The table lists the mean nearest-neighbour distance, formation energy, minimum direct gap and isotopically pure lattice thermal conductivity at 300 K of 7 crystals that contain lithium. All values were calculated with r2SCAN in VASP.

```
crystal     structure  mean nearest-neighbour distance (Å)  formation energy (eV/atom)  minimum direct gap (eV)  lattice thermal conductivity at 300 K, single isotopes (W/(m K))
NaLi2LaSb2      P-3m1                                 2.93                       −1.02                    1.220                                                              3.80
NaLi2LaP2       P-3m1                                 2.69                       −1.11                    1.487                                                              3.06
LiIrS2          P-3m1                                 2.46                       −0.91                    1.569                                                             13.87
KLiZnTe2        I-4m2                                 2.93                       −1.01                    2.108                                                              1.24
LiAlC2O6          R-3                                 1.44                       −2.14                    6.009                                                             11.94
LiAlO2       I4_1/amd                                 1.89                       −3.00                    7.465                                                             24.21
LiBO2           I-42d                                 1.60                       −2.61                    8.204                                                             32.82
```

Where the isotopically pure lattice thermal conductivity at 300 K is higher, the mean nearest-neighbour distance is usually smaller. The trend does not hold for LiAlO2 relative to LiAlC2O6. The isotopically pure lattice thermal conductivity at 300 K is higher for LiAlO2 (24.21 W/(m K)) than for LiAlC2O6 (11.94 W/(m K)). The mean nearest-neighbour distance of LiAlO2 (1.89 Å) is nonetheless larger than that of LiAlC2O6 (1.44 Å). Across the table, the isotopically pure lattice thermal conductivity at 300 K is highest for LiBO2 and lowest for KLiZnTe2. The two values are 32.82 W/(m K) and 1.24 W/(m K).